### Formation energy, density and volume per atom of crystals that contain tin

We calculated the formation energy, density and volume per atom of 9 crystals that contain tin with PBEsol, using VASP 6.6.1, and collected the results in the table. The formula alone determines the mean atomic mass, so that column is not a result of the calculations.

```
crystal	mean atomic mass (u)	formation energy (eV/atom)	density (g/cm³)	volume per atom (Å³)
Si4GeSn (P3m1)	50.6	0.111	3.7	22.8
Cd3Au9SnPb2 (R3)	176.2	-0.074	13.8	21.2
Ag12Sn3Sb (Pmm2)	110.8	-0.037	10.1	18.3
Hf3SnS8 (P2)	75.9	-1.187	5.9	21.5
CdSnS2 (I4/mcm)	73.8	-0.037	4.4	27.8
CoAgSn2 (P-3m1)	101.1	-0.048	8.8	19.1
Cu3Au2PdSn6 (R3)	116.9	-0.205	9.7	20.0
Ni3Ag3Sn2 (P-4m2)	92.1	-0.039	10.1	15.1
SrTiSnPbO6 (P4/mmm)	55.7	-2.354	7.3	12.7
```

- Where the mean atomic mass is higher, the density is usually higher too.
- An exception is Cu3Au2PdSn6: its mean atomic mass is higher than that of Ni3Ag3Sn2 (116.9 u against 92.1 u), yet its density is lower (9.7 g/cm³ against 10.1 g/cm³).
- Why is Cu3Au2PdSn6 less dense than Ni3Ag3Sn2 when its atoms are heavier? Density is mean atomic mass divided by volume per atom, and the volume per atom of Cu3Au2PdSn6 is 20.0 Å³, compared with 15.1 Å³ for Ni3Ag3Sn2. That explains it.
- The highest density in the table belongs to Cd3Au9SnPb2 (13.8 g/cm³), the lowest to Si4GeSn (3.7 g/cm³).